UPET calculations at the PET-OMat-S level were carried out for 10 crystals with the antifluorite structure, and the resulting mean nearest-neighbour distance and lattice thermal conductivity at 300 K are tabulated below.

| crystal | mean nearest-neighbour distance (Å) | lattice thermal conductivity at 300 K (W/(m K)) |
|---|---|---|
| Be2C | 1.88 | 107.26 |
| Li2S | 2.47 | 11.44 |
| Li2Se | 2.60 | 8.64 |
| Li2Te | 2.82 | 6.95 |
| Na2O | 2.42 | 6.79 |
| Na2S | 2.84 | 4.51 |
| Na2Se | 2.97 | 3.43 |
| K2S | 3.23 | 3.04 |
| Na2Te | 3.18 | 2.85 |
| Rb2S | 3.39 | 1.89 |

Among the crystals listed, Rb2S has the largest mean nearest-neighbour distance, at 3.39 Å, and Be2C the smallest, at 1.88 Å. Where the mean nearest-neighbour distance is larger, the lattice thermal conductivity at 300 K is, as a rule, lower.

An exception is formed by Li2Se and Na2O: the mean nearest-neighbour distance of Li2Se (2.60 Å) is larger than that of Na2O (2.42 Å), yet its lattice thermal conductivity at 300 K (8.64 W/(m K)) is higher than that of Na2O (6.79 W/(m K)). A steady rise of the mean nearest-neighbour distance is observed down the group in the series Na2O 2.42 Å, Na2S 2.84 Å, Na2Se 2.97 Å, Na2Te 3.18 Å, in which only one element is changed.